Films with (111) faces that contain silicon and their mean nearest-neighbour distance and work function

What we had here were 10 films with (111) faces that contain silicon, and for each of them we calculated the mean nearest-neighbour distance and work function with PBEsol, using Quantum ESPRESSO.

<table>
<tr><th>crystal</th><th>crystal structure</th><th>film</th><th>mean nearest-neighbour distance (Å)</th><th>work function (eV)</th></tr>
<tr><td>Ti2Co3Si4(111)</td><td>–</td><td>9 Å, Ti at the surface</td><td>2.293</td><td>2.90</td></tr>
<tr><td>IrSi2(111)</td><td>fluorite</td><td>16.4 Å</td><td>2.432</td><td>5.02</td></tr>
<tr><td>V2Ni3Si4(111)</td><td>–</td><td>9 Å, V at the surface</td><td>2.305</td><td>4.01</td></tr>
<tr><td>Ru2SiGe3(111)</td><td>–</td><td>14 Å, Si at the surface</td><td>2.484</td><td>4.85</td></tr>
<tr><td>Co3Cu2Si4(111)</td><td>–</td><td>9 Å, Cu at the surface</td><td>2.252</td><td>4.46</td></tr>
<tr><td>Ni3Pt2Si4(111)</td><td>–</td><td>9 Å, Pt at the surface</td><td>2.255</td><td>5.18</td></tr>
<tr><td>NiSi2(111)</td><td>–</td><td>9 Å, Si at the surface</td><td>2.305</td><td>4.55</td></tr>
<tr><td>Ni3Cu2Si4(111)</td><td>–</td><td>9 Å, Cu at the surface</td><td>2.242</td><td>4.34</td></tr>
<tr><td>CoSi2(111)</td><td>–</td><td>9 Å, Si at the surface</td><td>2.286</td><td>5.25</td></tr>
<tr><td>V2Co3Si4(111)</td><td>–</td><td>9 Å, V at the surface</td><td>2.296</td><td>3.37</td></tr>
</table>

Of all the crystals, CoSi2(111) had the largest work function, 5.25 eV, and Ti2Co3Si4(111) had the smallest work function, 2.90 eV. Knowing the work function of a crystal in this set told us little about its mean nearest-neighbour distance.